**Crystals of space group C2/m that contain oxygen: density and volume per atom**

The table below lists the density and volume per atom of 9 crystals of space group C2/m that contain oxygen, all calculated with PBEsol in the unnamed code.

```json
[
  {"crystal": "MgTiO3", "density (g/cm³)": 3.8, "volume per atom (Å³)": 10.41},
  {"crystal": "Mg2As2O7", "density (g/cm³)": 4.0, "volume per atom (Å³)": 11.85},
  {"crystal": "Li2Nb4O11", "density (g/cm³)": 4.0, "volume per atom (Å³)": 13.68},
  {"crystal": "Sr2NiTeO6", "density (g/cm³)": 5.2, "volume per atom (Å³)": 14.50},
  {"crystal": "TaNbO5", "density (g/cm³)": 6.1, "volume per atom (Å³)": 13.76},
  {"crystal": "Na2LiRh3O6", "density (g/cm³)": 6.1, "volume per atom (Å³)": 10.30},
  {"crystal": "Lu2C2O7", "density (g/cm³)": 7.1, "volume per atom (Å³)": 10.33},
  {"crystal": "HfSn3O8", "density (g/cm³)": 7.5, "volume per atom (Å³)": 12.28},
  {"crystal": "Hf2N2O", "density (g/cm³)": 11.4, "volume per atom (Å³)": 11.70}
]
```

In this table, the density and the volume per atom show no clear relation to each other. A crystal's density follows from two quantities, the mean atomic mass and the volume per atom. Dividing the first by the second, in u and Å³, and multiplying by 1.6605 gives the density in g/cm³. The highest density in the table belongs to Hf2N2O (11.4 g/cm³), while MgTiO3 has the lowest (3.8 g/cm³).